Isotopically pure lattice thermal conductivity at 300 K and density for a set of crystals that contain aluminium

The table lists the isotopically pure lattice thermal conductivity at 300 K and density of 13 crystals that contain aluminium, calculated with PET-OMat-S+D3(BJ) in UPET 0.3.1.

| crystal | lattice thermal conductivity at 300 K, single isotopes (W/(m K)) | density (g/cm³) |
|---|---|---|
| Al5GaP6 (P3m1) | 47.3 | 2.67 |
| ScAlN2 (P3m1) | 69.1 | 3.37 |
| Al2SbP (P-4m2) | 33.0 | 3.53 |
| Al2GaN3 (I-4m2) | 126.1 | 4.25 |
| Al3InAs4 (I-42m) | 21.3 | 4.28 |
| NbAlO4 (I-4m2) | 12.0 | 4.35 |
| Al2InAs3 (I-4m2) | 19.9 | 4.44 |
| Al5GaSb6 (P3m1) | 28.0 | 4.45 |
| GaAlAs2 (P3m1) | 35.9 | 4.48 |
| Al5InSb6 (C222) | 15.4 | 4.52 |
| AlGaIn2As4 (P-4m2) | 15.7 | 5.08 |
| AlGaIn2Sb4 (P-4m2) | 9.5 | 5.30 |
| Al2GaN3 (P-3m1) | 19.6 | 5.31 |

The density ranges from 2.67 g/cm³ for Al5GaP6 to 5.31 g/cm³ for Al2GaN3 (P-3m1). In most cases, a crystal whose density is higher has a lower isotopically pure lattice thermal conductivity at 300 K. Compare GaAlAs2 with Al3InAs4: the density is 4.48 g/cm³ and 4.28 g/cm³, so GaAlAs2 has the higher density. The isotopically pure lattice thermal conductivity at 300 K of GaAlAs2 (35.9 W/(m K)) is nevertheless higher than that of Al3InAs4 (21.3 W/(m K)). The density is almost equal for Al2GaN3 (I-4m2) and Al3InAs4, at 4.25 g/cm³ and 4.28 g/cm³. Their isotopically pure lattice thermal conductivity at 300 K differs clearly: 126.1 W/(m K) against 21.3 W/(m K). Mean density: 4.72 g/cm³ for the 5 crystals that contain indium, 4.05 g/cm³ for the rest.